# Calculated density and mean nearest-neighbour distance of crystals of space group Cm

Here we collect the density and mean nearest-neighbour distance of 8 crystals of space group Cm. The values come from calculations with TPSS, run in VASP 6.6.1.

| crystal | density (g/cm³) | mean nearest-neighbour distance (Å) |
|---|---|---|
| AlGaIn4Sb6 | 5.28 | 2.78 |
| Ge7Sn | 5.17 | 2.51 |
| GaIn2N3 | 6.55 | 2.05 |
| GaIn5As6 | 5.37 | 2.59 |
| AlGaIn4As3P3 | 4.71 | 2.50 |
| ScAl3O6 | 3.53 | 1.82 |
| Zn3CdHg2O6 | 7.67 | 2.06 |
| In5As4P | 5.24 | 2.63 |

The mean nearest-neighbour distance and the density appear unrelated in this table. In this table, the density of Zn3CdHg2O6 is the highest, at 7.67 g/cm³. That of ScAl3O6 is the lowest, at 3.53 g/cm³. The 3 crystals that contain aluminium have a mean density of 4.51 g/cm³. The others have a mean of 6.00 g/cm³.